This table contains 7 crystals of two elements. Their minimum direct gaps were computed with SCAN in VASP. Before the present calculations, all structures had been relaxed using HSE06+D3. No calculation is involved in the mean atomic mass, which is given by the formula of each crystal.

| crystal | mean atomic mass (u) | minimum direct gap (eV) |
|---|---|---|
| InSe (P-6m2) | 96.9 | 0.74 |
| HfSe2 (R-3m) | 112.1 | 1.71 |
| SnS2 (P6_3mc) | 60.9 | 1.96 |
| WS2 (R3m) | 82.7 | 2.02 |
| RuO4 (C2/c) | 33.0 | 2.93 |
| CO2 (Pnma) | 14.7 | 7.24 |
| CO2 (rutile) | 14.7 | 7.51 |

Crystals with a larger minimum direct gap tend to have a lower mean atomic mass. An exception is formed by HfSe2 and InSe: HfSe2 has the larger minimum direct gap (1.71 eV against 0.74 eV), yet its mean atomic mass is higher (112.1 u against 96.9 u). A mean minimum direct gap of 5.89 eV is found for the 3 crystals that contain oxygen. The others average 1.61 eV.